The table holds 7 films that contain cadmium. It lists their electron affinity and band gap. PySCF 2.15.1 was used to compute these with PBEsol. Before these calculations, the structures had been relaxed with PBE.

```
crystal,crystal structure,film,electron affinity (eV),band gap (eV)
Cd2SeS(11-20),R3m,4.3 Å,3.8,2.071
CdTe(11-20),wurtzite,11.7 Å,3.9,1.423
CdS(110),zinc blende,4.2 Å,4.0,2.122
Cd3Te2Se(010),Imm2,13.8 Å,4.3,1.024
CdHgS2(11-20),R3m,6.3 Å,4.4,1.295
In2CdSe4(101),I-42m,5.3 Å,4.6,1.256
CdSe(110),zinc blende,13.2 Å,4.7,1.042
```

CdS(110) has the largest band gap in the table, at 2.122 eV. Cd3Te2Se(010) has the smallest, at 1.024 eV. The electron affinity mostly falls as the band gap grows. A few crystals may break this pattern. An exception: In2CdSe4(101) has a band gap of 1.256 eV, above the 1.024 eV of Cd3Te2Se(010). Its electron affinity, 4.6 eV, is larger than the 4.3 eV of Cd3Te2Se(010). Consider the 3 crystals that contain sulfur. On average their band gap is 1.829 eV. The other crystals average 1.186 eV.